Using the unnamed code with HSE06, we computed the distance to the site's neighbours and density of states near the Fermi level of 9 point defects in crystals that contain ruthenium. The table summarizes the results.

| crystal | crystal structure | defect | mean distance to neighbours (Å) | DOS within 0.4 eV of the Fermi level (states/eV per atom) |
|---|---|---|---|---|
| Ti4AlRu5 | P4/mmm | 25% Hf | 2.893 | 0.182 |
| Nb3Ru | P4/mmm | Ti-doped, cell of 32 atoms | 2.779 | 0.480 |
| NbRu3 | Cu3Au type | 11.1% Zr | 2.775 | 0.867 |
| AlRu | CsCl type | Ta-doped, cell of 32 atoms | 2.762 | 0.393 |
| Al3Rh2Ru | P4/mmm | Pb-doped, cell of 24 atoms | 2.660 | 0.155 |
| TiRu | CsCl type | Nb-doped, cell of 32 atoms | 2.659 | 0.193 |
| Ru | hcp | 6.25% V | 2.648 | 0.605 |
| Sr2RuO4 | I4/mmm | 5% Cl | 2.270 | 0.158 |
| RuO2 | rutile | 25% Zr | 2.072 | 0.245 |

For these crystals, knowing the density of states near the Fermi level says little about the distance to the site's neighbours. For the 3 crystals that contain aluminium, the mean distance to the site's neighbours is 2.772 Å, compared with 2.534 Å for all other entries. In this set, the distance to the site's neighbours is largest for Ti4AlRu5 with 25% Hf (2.893 Å) and smallest for RuO2 with 25% Zr (2.072 Å).